Elemental crystals: density, density of states near the Fermi level, mean nearest-neighbour distance and Fermi velocity

I run OFR2 calculations in VASP 6.6.1 for 10 elemental crystals, and the table shows the resulting density, density of states near the Fermi level, mean nearest-neighbour distance and Fermi velocity.

| crystal | density (g/cm³) | DOS within 0.2 eV of the Fermi level (states/eV per atom) | mean nearest-neighbour distance (Å) | mean Fermi velocity (×10⁵ m/s) |
|---|---|---|---|---|
| Ba (bcc) | 3.693 | 1.31 | 4.31 | 3.75 |
| Sn (I4_1/amd) | 7.331 | 0.46 | 3.02 | 12.71 |
| Nb (bcc) | 8.726 | 1.54 | 2.84 | 5.55 |
| Ag (bcc) | 10.595 | 0.28 | 2.80 | 13.82 |
| Pt (hcp) | 21.271 | 1.74 | 2.73 | 3.61 |
| Ir (hcp) | 22.467 | 1.18 | 2.71 | 5.28 |
| Rh (fcc) | 12.607 | 1.29 | 2.68 | 6.18 |
| Ru (hcp) | 12.533 | 0.80 | 2.63 | 6.50 |
| Ni (fcc) | 9.384 | 1.48 | 2.45 | 3.04 |
| Fe (bcc) | 8.514 | 0.90 | 2.42 | 4.16 |

Ag has the lowest density of states near the Fermi level, 0.28 states/eV per atom, and Pt the highest, 1.74 states/eV per atom. As a rule, though not a strict one, a crystal with a higher density of states near the Fermi level has a lower Fermi velocity. Against this tendency, Nb has a higher density of states near the Fermi level than Ba (1.54 states/eV per atom against 1.31 states/eV per atom) and yet a higher Fermi velocity (5.55 ×10⁵ m/s against 3.75 ×10⁵ m/s).